For 9 crystals of space group Imm2, the band gap and effective hole mass given here were calculated with PBEsol, using Quantum ESPRESSO.

```
crystal	band gap (eV)	hole mass (mₑ)
Cd3Se2S	0.57	0.164
MgZn2Cd2Te5	1.06	0.207
ZnCd2SeS2	1.00	0.255
Al3As2P	1.31	0.270
Mg3Zn4O7	1.57	1.165
Ta2Sn2Pb4O13	1.41	1.246
CaTi2PbO6	1.81	1.378
ZrSi2GeO8	2.69	1.592
Zr2SiGeO8	2.33	1.740
```

ZrSi2GeO8 shows the largest band gap in the table (2.69 eV), while the smallest belongs to Cd3Se2S (0.57 eV). The band gap and the effective hole mass tend to rise together: a larger band gap usually comes with a larger effective hole mass.

MgZn2Cd2Te5 goes against this trend. Its band gap is larger than that of ZnCd2SeS2, 1.06 eV against 1.00 eV. Yet its effective hole mass is smaller, 0.207 mₑ against 0.255 mₑ. Among the 5 crystals that contain oxygen, the band gap averages 1.96 eV, while the others average 0.98 eV. With PBEsol, the calculated band gaps tend to be smaller than those found by measurement.